Below are calculated values for 6 crystals of space group Amm2. The table gives the band gap and maximum atomic spin moment, computed with LAK in VASP 6.6.1. Relaxation of the structures was done earlier, with r2SCAN. The calculations do not give the mean atomic mass. It is derived from the formula of each crystal.

```
crystal     mean atomic mass (u)  band gap (eV)  max. spin moment of an atom (μB)
KHf2FeO6                    54.8           1.25                              4.06
NaHf2FeO6                   53.2           1.23                              4.07
LiHf2FeO6                   51.6           1.21                              4.07
FeCo3Ni4B4                  42.6           0.00                              2.92
Ti2Al5Ag                    42.3           0.00                              0.36
Fe3CoNi4B4                  42.0           0.00                              2.72
```

Down the group, the band gap rises without a break: LiHf2FeO6 1.21 eV, NaHf2FeO6 1.23 eV, KHf2FeO6 1.25 eV. As a tendency, the band gap is larger in crystals whose mean atomic mass is higher. Of the crystals in the table, 3 contain oxygen. They average 1.23 eV in band gap. The remaining crystals average 0.00 eV.